Table of band gap, mean nearest-neighbour distance and formation energy for crystals of space group P-4m2

For 12 crystals of space group P-4m2, the band gap, mean nearest-neighbour distance and formation energy were calculated with HSE06 using the unnamed code, and the results are collected below. These results do not settle whether each crystal can be made in practice, and some of the crystals are purely hypothetical.

| crystal | band gap (eV) | mean nearest-neighbour distance (Å) | formation energy (eV/atom) |
|---|---|---|---|
| In2Cu2SnSb | 0.00 | 2.780 | -0.0029 |
| Al3CuP2Te2 | 1.35 | 2.465 | -0.5843 |
| TiAl2W5 | 0.00 | 2.545 | -0.1184 |
| HgPbTe2 | 0.46 | 2.938 | -0.2212 |
| Nb6CoRh | 0.00 | 2.606 | -0.1385 |
| Ga3CuP2Se2 | 1.54 | 2.388 | -0.5686 |
| In3AgAs2Se2 | 0.48 | 2.637 | -0.4497 |
| In2Ag2SnSb | 0.00 | 2.905 | 0.0335 |
| Al3CuP2Se2 | 1.93 | 2.389 | -0.7667 |
| Zn2TeSe | 1.98 | 2.551 | -0.7250 |
| Ga3CuP2S2 | 1.85 | 2.336 | -0.6131 |
| NbAl2W5 | 0.00 | 2.563 | -0.1228 |

HgPbTe2 has the largest mean nearest-neighbour distance in the table, at 2.938 Å, and Ga3CuP2S2 the smallest, at 2.336 Å. In general, where the mean nearest-neighbour distance is larger, the formation energy is higher too, with some exceptions. In3AgAs2Se2 does not fit this tendency. Its mean nearest-neighbour distance is larger than that of TiAl2W5 (2.637 Å against 2.545 Å), yet its formation energy is lower (-0.4497 eV/atom against -0.1184 eV/atom). With a mean nearest-neighbour distance of 2.545 Å, TiAl2W5 is very close to Zn2TeSe at 2.551 Å. In formation energy, however, the two are well apart, at -0.1184 eV/atom and -0.7250 eV/atom.